Results for point defects in crystals that contain selenium: maximum shift of a host atom and defect formation energy

I've put the maximum shift of a host atom and defect formation energy of 17 point defects in crystals that contain selenium into the table below. The figures come from PET-OMat-S+D3(BJ) calculations run in UPET 0.3.1.

```
crystal      crystal structure                                                                          defect  max. shift of a host atom (Å)  defect formation energy (eV)
WSeS                        Cm                                S-on-Se antisite (site 1 of 4), cell of 24 atoms                          0.025                          -0.6
Zr2TiSe4S2                P3m1                                      Se vacancy (site 1 of 4), cell of 35 atoms                          0.047                           3.2
Mo4TeSe4S3                  Pm                               Te-on-Se antisite (site 1 of 4), cell of 24 atoms                          0.051                           0.8
Ga3InTeSe3                P3m1  Te-on-In antisite, −0.75% biaxial strain in the (0001) plane, cell of 32 atoms                          0.905                           2.1
WMoSeS3                   P3m1                                       S vacancy (site 4 of 6), cell of 35 atoms                          0.106                           3.5
WMo3Se8                  P-6m2                                      Se vacancy (site 3 of 4), cell of 35 atoms                          0.077                           3.3
W2Mo2Se3S5                P3m1                                       S vacancy (site 5 of 5), cell of 35 atoms                          0.049                           3.7
Zn3Hg3TeSe5               P3m1                            Hg vacancy (next to 1 Se and 3 Te), cell of 35 atoms                          0.479                           0.0
CrWSe2S2                  P3m1                                              W-on-Cr antisite, cell of 24 atoms                          0.093                          -0.3
HfSeS                     P2/m                                               Hf interstitial, cell of 25 atoms                          0.103                          -1.1
W2Se3S                    C2/m                                      Se vacancy (site 3 of 3), cell of 23 atoms                          0.064                           3.2
BiSbTe2Se                   P1                            Se vacancy (next to 2 Bi and 1 Sb), cell of 29 atoms                          0.236                           1.7
Sb2TeSe2                   R3m       Sb interstitial, +2% biaxial strain in the (0001) plane, cell of 36 atoms                          1.127                           1.9
W3MoSe6S2                   Pm                                Mo-on-W antisite (site 2 of 3), cell of 24 atoms                          0.006                          -0.3
W4TeSe7                   P3m1                                               Te interstitial, cell of 37 atoms                          1.820                           2.9
Zn6Te5Se                  P3m1                                      Te vacancy (site 1 of 5), cell of 35 atoms                          0.851                           3.1
Mo2Te2SeS                 P3m1                                                     S vacancy, cell of 23 atoms                          0.131                           3.7
```

I can't see any clear relation between defect formation energy and maximum shift of a host atom in this table. The defects are all neutral, and their energies refer to atoms exchanged with the pure elements.